Crystals that contain lanthanum: density and volume per atom

We run the chgnet package with CHGNet 0.3.0 on 11 crystals that contain lanthanum and report their calculated density and volume per atom in the table. We derive the mean atomic mass from the formula, not from the calculations.

| crystal | structure | mean atomic mass (u) | density (g/cm³) | volume per atom (Å³) |
|---|---|---|---|---|
| LaScAl2O6 | P4/mmm | 33.38 | 5.357 | 10.347 |
| KLaCrO4 | Cmmm | 42.00 | 5.043 | 13.830 |
| LiLa2FeO6 | R-3 | 43.66 | 6.157 | 11.774 |
| LaScO3 | Pnma | 46.37 | 5.665 | 13.592 |
| LaScCdO4 | I4mm | 51.47 | 5.846 | 14.620 |
| LaScFeBiO6 | R3 | 54.47 | 6.815 | 13.272 |
| La2NiSnO6 | P4/mmm | 55.12 | 7.019 | 13.040 |
| La2SO2 | P-3m1 | 68.38 | 5.711 | 19.881 |
| LaNi2 | P6/mmm | 85.43 | 7.525 | 18.853 |
| LaAuO2 | Pnnm | 91.97 | 8.403 | 18.174 |
| LaAg | CsCl type | 123.39 | 7.249 | 28.265 |

The table places LaAg at the top in volume per atom, with 28.265 Å³, and LaScAl2O6 at the bottom, with 10.347 Å³. Where the volume per atom is larger, the mean atomic mass is usually higher too. One exception involves KLaCrO4 and La2NiSnO6. The volume per atom of KLaCrO4 is larger (13.830 Å³ against 13.040 Å³), but its mean atomic mass is lower (42.00 u against 55.12 u). For the 4 crystals that contain scandium, the mean volume per atom is 12.958 Å³, while the remaining crystals average 17.688 Å³.